Table of Young's modulus, formation energy, maximum zone-centre phonon frequency without LO shift and elastic constant C44: crystals of space group P4/mmm that contain sulfur

Listed here are the Young's modulus, formation energy, maximum zone-centre phonon frequency without LO shift and elastic constant C44 of 6 crystals of space group P4/mmm that contain sulfur, as obtained from PBEsol calculations run in Quantum ESPRESSO 7.5.

| crystal | Young's modulus (GPa) | formation energy (eV/atom) | max. phonon at Γ, no LO shift (cm⁻¹) | C44 (GPa) |
|---|---|---|---|---|
| Ca2SO | 129.4 | −2.37 | 366.3 | 44.7 |
| LaSc2S4I | 40.0 | −1.83 | 315.4 | 6.0 |
| Hg2SeS | 64.9 | −0.07 | 205.5 | 21.7 |
| CaHfSO2 | 178.2 | −2.75 | 559.6 | 37.0 |
| BaNa4S2Cl2 | 19.2 | −1.46 | 324.2 | 4.5 |
| Cd3SnS4 | 89.6 | −0.53 | 257.4 | 28.6 |

In most cases, the crystals with a higher Young's modulus are also those with a higher elastic constant C44. Compare CaHfSO2 with Ca2SO. The Young's modulus of CaHfSO2 is higher (178.2 GPa against 129.4 GPa), while its elastic constant C44 is lower (37.0 GPa against 44.7 GPa), contrary to the tendency. The highest Young's modulus in the table belongs to CaHfSO2, at 178.2 GPa. The lowest belongs to BaNa4S2Cl2, at 19.2 GPa.